Comparing electron affinity, minimum direct gap and ionisation energy across films with (001) faces that contain oxygen

For this part of the report we calculated the electron affinity, minimum direct gap and ionisation energy of 9 films with (001) faces that contain oxygen using optB88-vdW in CP2K, and the results are collected in the table. All crystal structures come from an earlier relaxation with PBEsol.

```
crystal        crystal structure                     film  electron affinity (eV)  minimum direct gap (eV)  ionisation energy (eV)
TaAlTeO3(001)                  –  10 Å, Te at the surface                    4.39                     0.38                   4.588
TaAlSeO3(001)                  –  10 Å, Se at the surface                    4.98                     1.49                   6.216
Li2CO3(001)                 C2/c                    5.6 Å                    1.32                     5.21                   6.442
Al2Si2O7(001)               C2/c                    4.4 Å                    2.69                     3.84                   6.529
ScInO3(001)                 C2/m                   19.7 Å                    4.03                     2.85                   6.792
Bi2O3(001)               P-42_1c                   11.1 Å                    5.04                     1.93                   6.867
TiGeO4(001)               P2_1/c                    9.8 Å                    5.00                     2.00                   7.005
TaAlO4(001)                    –   10 Å, O at the surface                    3.99                     3.08                   7.067
NbGaO4(001)                 C2/m                   12.6 Å                    3.91                     3.54                   7.255
```

When we compare the electron affinity with the minimum direct gap, we see that a larger electron affinity usually comes with a smaller minimum direct gap. Bi2O3(001) and TaAlTeO3(001) depart from this pattern. The electron affinity is larger for Bi2O3(001) (5.04 eV) than for TaAlTeO3(001) (4.39 eV), yet the minimum direct gap of Bi2O3(001), at 1.93 eV, is larger than the 0.38 eV found for TaAlTeO3(001). Of all the crystals in the table, Li2CO3(001) has the largest minimum direct gap (5.21 eV) and TaAlTeO3(001) the smallest (0.38 eV). On average, the minimum direct gap is 1.65 eV for the 3 crystals that contain tantalum and 3.23 eV for the rest.